# Results for crystals that contain silicon: Debye temperature, elastic constant C44 and bulk modulus

For 11 crystals that contain silicon, the Debye temperature, elastic constant C44 and bulk modulus were calculated with LDA in CP2K. The results are given in the following table.

| crystal | structure | elastic Debye temperature (K) | C44 (GPa) | bulk modulus (GPa) |
|---|---|---|---|---|
| Si5Pb | P3m1 | 381.6 | 44.18 | 78.86 |
| ZnAl2SiAs4 | I-42m | 382.5 | 57.67 | 76.61 |
| Ca2Si | antifluorite | 383.8 | 21.04 | 41.67 |
| Si5GeSn2 | P-42m | 410.9 | 62.09 | 76.86 |
| Si4Ge5Sn | I-4 | 416.9 | 68.83 | 78.96 |
| Si5Ge3 | P-43m | 501.8 | 75.78 | 88.59 |
| SiGeO4 | F-43m | 527.7 | 66.75 | 133.97 |
| CoSi2 | fluorite | 552.0 | 96.07 | 198.83 |
| TiNiSi | half-Heusler | 610.3 | 113.70 | 186.38 |
| ZnSiN2 | P3m1 | 691.1 | 78.74 | 194.54 |
| Mg2TiSiO6 | R3 | 822.2 | 94.30 | 193.20 |

The data indicate that elastic constant C44 and bulk modulus tend to increase together. A higher elastic constant C44 is mostly accompanied by a higher bulk modulus. The tendency is not followed by TiNiSi and ZnSiN2. Here TiNiSi has the higher elastic constant C44, 113.70 GPa compared with 78.74 GPa, while its bulk modulus of 186.38 GPa is lower than the value of 194.54 GPa for ZnSiN2. Of the crystals in the table, TiNiSi has the highest elastic constant C44, at 113.70 GPa, and Ca2Si has the lowest, at 21.04 GPa.